Substitution energy and distance to the site's neighbours of selenium-doped crystals

Calculated values of the substitution energy and distance to the site's neighbours for 10 selenium-doped crystals are summarized below. The calculations used PBEsol as implemented in VASP 6.6.1.

```
crystal   crystal structure                                                               defect  substitution energy (eV)  mean distance to neighbours (Å)
Zr3O                   R-3c                                           Se-doped, cell of 32 atoms                     4.760                             2.52
HgTe            zinc blende                                           Se-doped, cell of 32 atoms                    -0.058                             2.69
Al2GaSb3               Imm2                                           Se-doped, cell of 30 atoms                    -0.017                             2.61
Ga4As3N               P-43m                                           Se-doped, cell of 32 atoms                    -0.614                             2.53
Ni3Sn2S2               R-3m                                           Se-doped, cell of 28 atoms                     0.427                             2.29
Tl2BiSb              P4/mmm                                           Se-doped, cell of 32 atoms                    -0.124                             3.40
BC2N                   Pmm2                                           Se-doped, cell of 32 atoms                    12.605                             1.97
ZrSiS                  Cmme  Se-doped, +1.6% biaxial strain in the (110) plane, cell of 24 atoms                     0.507                             2.74
Y2AsBr3              P4/mmm                                           Se-doped, cell of 24 atoms                    -1.788                             2.90
HfTi2CN2             I4/mmm                                           Se-doped, cell of 30 atoms                     3.442                             2.44
```

The values of the distance to the site's neighbours span a range between Se-doped BC2N, at 1.97 Å, and Se-doped Tl2BiSb, at 3.40 Å. As a rule, though not without exceptions, the crystals with the larger distances to the site's neighbours show the lower substitution energies. An example that departs from the trend is Se-doped ZrSiS. Its distance to the site's neighbours of 2.74 Å lies above the 2.53 Å of Se-doped Ga4As3N, yet its substitution energy is higher: 0.507 eV against -0.614 eV. Averaged over the 3 crystals that contain nitrogen, the distance to the site's neighbours is 2.31 Å. For the remaining crystals, the average is 2.74 Å.

Only neutral defects are considered, and the pure elements serve as the source and sink for the exchanged atoms.